### Calculated formation energy and density of states near the Fermi level of crystals of space group Amm2

For 10 crystals of space group Amm2, the formation energy and density of states near the Fermi level were calculated with PBEsol using Quantum ESPRESSO 7.5, and the results are collected below. The mean atomic mass was obtained from the formula of each crystal, not calculated.

<table>
<tr><th>crystal</th><th>formation energy (eV/atom)</th><th>mean atomic mass (u)</th><th>DOS within 0.2 eV of the Fermi level (states/eV per atom)</th></tr>
<tr><td>Fe3Pt2Re3</td><td>-0.08</td><td>139.5</td><td>0.81</td></tr>
<tr><td>GaIn2W2C</td><td>0.42</td><td>113.2</td><td>0.51</td></tr>
<tr><td>Pd5PtSi3</td><td>-0.76</td><td>90.2</td><td>0.19</td></tr>
<tr><td>NiPd5Si3</td><td>-0.68</td><td>75.0</td><td>0.22</td></tr>
<tr><td>TaCuS3</td><td>-0.51</td><td>68.1</td><td>0.41</td></tr>
<tr><td>Cr3Fe3Ge2</td><td>-0.02</td><td>58.6</td><td>0.89</td></tr>
<tr><td>Cr3Ga2Fe3</td><td>0.02</td><td>57.9</td><td>0.90</td></tr>
<tr><td>NbMoSi4</td><td>-0.36</td><td>50.2</td><td>0.60</td></tr>
<tr><td>ZrNbSi4</td><td>-0.62</td><td>49.4</td><td>0.45</td></tr>
<tr><td>Ti2Si3Ge</td><td>-0.42</td><td>42.1</td><td>0.82</td></tr>
</table>

Cr3Ga2Fe3 has the highest density of states near the Fermi level (0.90 states/eV per atom) and Pd5PtSi3 the lowest density of states near the Fermi level (0.19 states/eV per atom). The formation energy is usually higher where the density of states near the Fermi level is higher. Ti2Si3Ge runs against this trend: its density of states near the Fermi level is higher than that of GaIn2W2C (0.82 states/eV per atom against 0.51 states/eV per atom), yet its formation energy is lower (-0.42 eV/atom against 0.42 eV/atom). A mean density of states near the Fermi level of 0.87 states/eV per atom holds for the 3 crystals that contain iron, compared with 0.46 states/eV per atom for the remaining ones.